### Effective hole mass, density and effective electron mass of crystals of space group R3m

This table covers 12 crystals of space group R3m. For each, the effective hole mass, density and effective electron mass were computed with PBEsol. VASP was used.

| crystal | hole mass (mₑ) | density (g/cm³) | electron mass (mₑ) |
|---|---|---|---|
| ScGe3H3O6 | 3.561 | 3.44 | 0.8 |
| FePO3 | 2.563 | 3.57 | 4.5 |
| AlGaB3N5 | 0.974 | 4.23 | 0.4 |
| Rb2SeI3Cl3 | 0.869 | 3.88 | 0.4 |
| MgPbS2 | 0.726 | 4.43 | 0.5 |
| Y3AlInN5 | 0.627 | 6.24 | 0.4 |
| Mg4TeSeS2 | 0.458 | 2.95 | 0.2 |
| ZnBeSe2 | 0.324 | 4.91 | 0.2 |
| B5SbAs2P2 | 0.314 | 4.73 | 0.3 |
| Al3In2P5 | 0.284 | 3.46 | 0.4 |
| AlBSbAs | 0.213 | 4.72 | 0.3 |
| Al2In3As3P2 | 0.147 | 4.57 | 0.1 |

At the top of the range in effective hole mass stands ScGe3H3O6, with 3.561 mₑ. At the bottom stands Al2In3As3P2, with 0.147 mₑ. A tendency is seen between effective electron mass and effective hole mass. Where the effective electron mass is larger, the effective hole mass is mostly larger too. One exception is Al3In2P5 compared with Mg4TeSeS2: Al3In2P5 has the larger effective electron mass of the two (0.4 mₑ against 0.2 mₑ), yet its effective hole mass is smaller (0.284 mₑ against 0.458 mₑ).